**Calculated distance to the site's neighbours and maximum gap near the Fermi level of point defects in crystals that contain antimony**

Listed below are 19 point defects in crystals that contain antimony with their distance to the site's neighbours and maximum gap near the Fermi level. These are calculated values, obtained with r2SCAN in VASP.

```
crystal      crystal structure                             defect  mean distance to neighbours (Å)  max. gap near the Fermi level (eV)
AlGa2SbAs2                P3m1         Cd-doped, cell of 24 atoms                            2.641                                 0.3
Al4GaSb2As3                R3m         Si-doped, cell of 30 atoms                            2.416                                 0.3
AlInSbP                   P3m1         Zn-doped, cell of 36 atoms                            2.549                                 0.3
AlInSbAs                   R3m         Ga-doped, cell of 28 atoms                            2.603                                 0.4
Sb4Te5Se                    Cm                             25% Si                            2.945                                 0.4
YPtSb             half-Heusler                           12.5% Ge                            2.804                                 0.5
Al3Ga2Sb5                  R3m         Si-doped, cell of 30 atoms                            2.656                                 0.5
AlIn2Sb3                 I-4m2         Te-doped, cell of 30 atoms                            2.937                                 0.5
Al3GaIn2Sb6                 Cm                           16.7% Te                            2.863                                 0.5
CoSbS                    P2_13         Cl-doped, cell of 24 atoms                            2.483                                 0.7
Al3Sb2As                  P3m1         Te-doped, cell of 36 atoms                            2.737                                 0.7
InAlSb2                    R3m         Sn-doped, cell of 28 atoms                            2.701                                 0.8
Al4SbAsP2                  R3m         Te-doped, cell of 32 atoms                            2.681                                 0.9
Al2GaSb3                  P3m1         Si-doped, cell of 24 atoms                            2.452                                 1.0
Al8SbAs7                    C2                           14.3% Sn                            2.642                                 1.0
Al5Sb2As2P                  Cm         Te-doped, cell of 30 atoms                            2.722                                 1.2
Na3SbO4                   P2/c                            6.25% N                            2.019                                 1.4
Cs3Sb2Cl9                 P321         Te-doped, cell of 28 atoms                            2.868                                 1.8
Ge3Sb2O9                     –  Si-doped, sheet, cell of 28 atoms                            1.625                                 4.7
```

The largest distance to the site's neighbours belongs to Sb4Te5Se with 25% Si (2.945 Å), and the smallest distance to the site's neighbours to Si-doped Ge3Sb2O9 (1.625 Å). I see no clear relation between the distance to the site's neighbours and the maximum gap near the Fermi level in this table.